Table of Debye temperature and shear modulus for crystals that contain sulfur

The table below lists 8 crystals that contain sulfur with their Debye temperature and shear modulus, all calculated with PET-OMat-S in UPET.

```
crystal	structure	elastic Debye temperature (K)	shear modulus (GPa)
Li2Cr3SO8	R-3m	638	67
MgS	wurtzite	348	18
Mg3CdS4	P-43m	304	19
MnCdCu4Sn2S8	Amm2	279	24
Mn3SeS2	I-4m2	265	19
In2NiS4	spinel	241	18
CdS	wurtzite	220	17
MgCd3Se2S2	Cmm2	215	17
```

Of all the crystals listed, Li2Cr3SO8 has the highest Debye temperature at 638 K, while MgCd3Se2S2 has the lowest at 215 K. On the whole, the Debye temperature goes up with the shear modulus: where the shear modulus is higher, the Debye temperature is mostly higher too.

One exception is MnCdCu4Sn2S8 compared with MgS: MnCdCu4Sn2S8 has the higher shear modulus of the two (24 GPa against 18 GPa), yet its Debye temperature is lower (279 K against 348 K). If we take only the 4 crystals that contain cadmium, the mean Debye temperature is 254 K. For the rest it is 373 K.